**Reading a table of crystals that contain manganese: maximum atomic spin moment and band gap on the k-point mesh**

The maximum atomic spin moment and band gap on the k-point mesh of 14 crystals that contain manganese appear in the table that follows. They come from calculations with r2SCAN, carried out in VASP. The crystal structures had been relaxed beforehand with PBE+U. Gaps under 0.1 eV are given as zero. Unlike the other columns, the mean atomic mass needs no calculation beyond the formula itself. Whether all of these crystals can actually be made is not something these calculations reveal, and some have so far existed only on paper.

| crystal | structure | max. spin moment of an atom (μB) | gap on the k-point mesh (eV) | mean atomic mass (u) |
|---|---|---|---|---|
| LuMnAgO4 | Pbcm | 3.02 | 0.0 | 57 |
| MnBiF6 | Cmme | 3.77 | 1.4 | 47 |
| MnTlCu2F7 | C2/c | 4.50 | 0.7 | 47 |
| MnI2O6 | P2_1 | 4.53 | 2.2 | 45 |
| VMnTlF7 | Cmcm | 4.58 | 0.7 | 44 |
| CsKMnF6 | Cmcm | 2.82 | 3.2 | 38 |
| Sr3Ti4Mn2O15 | C2/m | 2.87 | 0.0 | 34 |
| Mn5Cr5Ni2O16 | Cm | 4.43 | 0.0 | 32 |
| V3Mn9O16 | C2 | 4.43 | 0.0 | 32 |
| K3MnZn2F9 | P6_3/mmc | 4.61 | 2.8 | 32 |
| Mn3ZnO7 | R-3 | 2.94 | 1.8 | 31 |
| Na8MnO6 | P6_3cm | 2.69 | 0.7 | 22 |
| KMnAl10O17 | R3m | 3.85 | 0.0 | 22 |
| Li6Mn2CoO6 | C2/c | 4.33 | 1.6 | 20 |

No clear tendency links the mean atomic masses to the maximum atomic spin moments of these crystals.